Films with (11-20) faces that contain tellurium, calculated band gap, ionisation energy and electron affinity

The table lists band gap, ionisation energy and electron affinity for 16 films with (11-20) faces that contain tellurium. All values were calculated at the LAK level with VASP. Structure relaxation was done separately, with PBEsol.

| crystal | crystal structure | film | band gap (eV) | ionisation energy (eV) | electron affinity (eV) |
|---|---|---|---|---|---|
| Mg2TeSe(11-20) | – | 9 Å, Se at the surface | 3.50 | 6.433 | 2.9 |
| Mg2TeS(11-20) | – | 9 Å, S at the surface | 3.55 | 6.397 | 2.8 |
| MgTe(11-20) | – | 9 Å, Te at the surface | 3.46 | 6.214 | 2.8 |
| Cd5Te2SeS2(11-20) | R3m | 4.3 Å | 2.41 | 5.864 | 3.5 |
| LiInTe2(11-20) | P3m1 | 9.0 Å | 1.66 | 5.782 | 4.1 |
| MgCd4Te2Se3(11-20) | R3m | 6.6 Å | 2.11 | 5.741 | 3.6 |
| ZnCdTeSe(11-20) | P3m1 | 6.4 Å | 2.30 | 5.739 | 3.4 |
| CaMgTe2(11-20) | P3m1 | 4.7 Å | 2.94 | 5.697 | 2.8 |
| CdHgTeS(11-20) | P3m1 | 8.7 Å | 1.44 | 5.683 | 4.2 |
| MgZnCd3Te5(11-20) | R3m | 4.5 Å | 2.55 | 5.615 | 3.1 |
| CdHgTeSe(11-20) | – | 9 Å, Se at the surface | 1.06 | 5.534 | 4.5 |
| HgCdTe2(11-20) | – | 9 Å, Te at the surface | 1.27 | 5.199 | 3.9 |
| CdPbTeSe(11-20) | P3m1 | 9.2 Å | 1.71 | 4.951 | 3.2 |
| Pb2TeSe(11-20) | R-3m | 8.9 Å | 1.29 | 4.849 | 3.6 |
| Pb5TeSe2S2(11-20) | R-3m | 8.6 Å | 1.46 | 4.789 | 3.3 |
| Ge5Te2Se2S(11-20) | R3m | 8.0 Å | 0.74 | 4.646 | 3.9 |

Of all entries, Mg2TeS(11-20) has the largest band gap, 3.55 eV. Ge5Te2Se2S(11-20) has the smallest one, 0.74 eV. The electron affinity and the band gap tend to move in opposite directions. Compare Cd5Te2SeS2(11-20) (electron affinity 3.5 eV, band gap 2.41 eV) with CdPbTeSe(11-20) (electron affinity 3.2 eV, band gap 1.71 eV). Here the crystal with the larger electron affinity has the larger band gap. Likewise, LiInTe2(11-20) and Pb2TeSe(11-20) do not follow the tendency. The electron affinity is larger for LiInTe2(11-20) (4.1 eV) than for Pb2TeSe(11-20) (3.6 eV). The band gap of LiInTe2(11-20) is nonetheless larger (1.66 eV vs. 1.29 eV). The 6 crystals that contain magnesium have a mean band gap of 3.02 eV. The others average 1.53 eV.